The table lists the densities of states near the Fermi level of 10 crystals that contain germanium, as calculated with PBE in GPAW. Prior to these calculations, the structures were relaxed with PBEsol. Unlike the other columns, the mean atomic mass follows directly from the formula.

```
crystal      structure  mean atomic mass (u)  DOS within 0.2 eV of the Fermi level (states/eV per atom)
Cr3Ge            Pm-3n                    57                                                      0.745
Ca2CuGe           Amm2                    54                                                      0.567
MnFeGe4           I422                    67                                                      0.529
CoNiSiGe        P2_1/m                    55                                                      0.362
NiPdGe2         P2_1/m                    78                                                      0.348
Ni3PdGe4            Pm                    72                                                      0.318
Ni2Pd2Si3Ge         Pm                    61                                                      0.298
NbGeSb          P4/nmm                    96                                                      0.244
Pt4Si3Ge           R3m                   117                                                      0.215
Ge3Sn4Pb            Pm                   112                                                      0.101
```

For Cr3Ge, a density of states near the Fermi level of 0.745 states/eV per atom is calculated, which is the highest in the table. The lowest density of states near the Fermi level is that of Ge3Sn4Pb, 0.101 states/eV per atom. Density of states near the Fermi level and mean atomic mass tend to run in opposite directions: where the density of states near the Fermi level is higher, the mean atomic mass is mostly lower. NiPdGe2 and Ni2Pd2Si3Ge go against this. Although the density of states near the Fermi level of NiPdGe2 (0.348 states/eV per atom) is higher than that of Ni2Pd2Si3Ge (0.298 states/eV per atom), a higher mean atomic mass is obtained for NiPdGe2: 78 u against 61 u.